Minimum direct gaps of crystals that contain sulfur

Below are 10 crystals that contain sulfur with their minimum direct gaps, calculated with HSE06 using Quantum ESPRESSO. The geometries used here had been relaxed with PBE+D3(BJ) first. The mean atomic mass is not a calculated result. It follows from the formula.

```
crystal	structure	mean atomic mass (u)	minimum direct gap (eV)
ZrS2	fluorite	52	0.58
ZrTiS4	P3m1	45	1.18
PtS2	P6_3mc	86	1.73
ZrS2	P2_1/c	52	1.76
ZrS2	CdI2 type	52	2.26
MoS2	R3m	53	2.27
WS2	P6_3/mmc	83	2.35
HfS2	CdI2 type	81	2.68
AlPS4	P-42c	31	3.94
SiS2	Ibam	31	4.13
```

- The largest minimum direct gap belongs to SiS2 (4.13 eV), the smallest minimum direct gap to ZrS2 (fluorite) (0.58 eV).
- There is no obvious link between the mean atomic mass and the minimum direct gap here.
- The 4 crystals that contain zirconium have a mean minimum direct gap of 1.44 eV, the rest one of 2.85 eV.